**Density and minimum direct gap in crystals that contain antimony**

Using VASP and the PBE method, we computed the density and minimum direct gap for 10 crystals that contain antimony, and the table gathers them in one place.

\begin{tabular}{lrr}
\hline
crystal & density (g/cm³) & minimum direct gap (eV) \\
\hline
Cs5Sr2BiSb2 (I4mm) & 4.204 & 0.2 \\
In2B2SbAs2P (C2) & 5.514 & 0.2 \\
Al3Ga2Sb5 (R3m) & 4.566 & 0.4 \\
GaPb2SbO6 (P4/mmm) & 8.944 & 0.6 \\
Al4SbAsP2 (P-42m) & 3.217 & 0.6 \\
Al5GaSb6 (P31m) & 4.285 & 0.7 \\
Li2Co3SbO8 (R-3m) & 5.190 & 0.8 \\
Ca3SbAs (Pmm2) & 2.869 & 0.8 \\
LaSc2SbO6 (R32) & 5.550 & 1.2 \\
Na3SbSe3 (P2\_13) & 3.791 & 2.1 \\
\hline
\end{tabular}

There is no evident pattern connecting the density with the minimum direct gap among these crystals.